The following values of distance to the site's neighbours and change in volume per atom were obtained from PET-OMAD-S calculations in UPET 0.3.1 for 9 point defects in crystals that contain selenium.

```
crystal      crystal structure                                                               defect  mean distance to neighbours (Å)  change in volume (%)
Al2Ga2Se3S3                 P1                                                             11.1% Cl                            2.711                   2.1
Cu4SeO                   P-43m                                           Bi-doped, cell of 24 atoms                            2.539                  -0.7
Mg2HgTe2Se               I-4m2                                           Cu-doped, cell of 30 atoms                            2.553                  -2.3
MgPbSeS                    R3m                                           As-doped, cell of 28 atoms                            2.765                   0.7
Se                          C2  As-doped, +2% biaxial strain in the (11-20) plane, cell of 24 atoms                            2.542                  -0.3
PbSe                    I4/mmm                        25% Au, +1% biaxial strain in the (001) plane                            2.947                  -5.7
Cd3HgTe3Se                 R3m                                            P-doped, cell of 32 atoms                            2.482                  -1.0
Cd4TeSe2S                   Pm                                            P-doped, cell of 32 atoms                            2.472                  -2.0
CsMo3Se3                P6_3/m                                           Te-doped, cell of 28 atoms                            2.832                   1.6
```

The distance to the site's neighbours ranges from 2.472 Å for P-doped Cd4TeSe2S to 2.947 Å for PbSe with 25% Au. The distance to the site's neighbours and the change in volume per atom show no clear relation in this table. Among the crystals listed, 3 contain tellurium. Their mean distance to the site's neighbours is 2.502 Å, compared with 2.723 Å for the rest.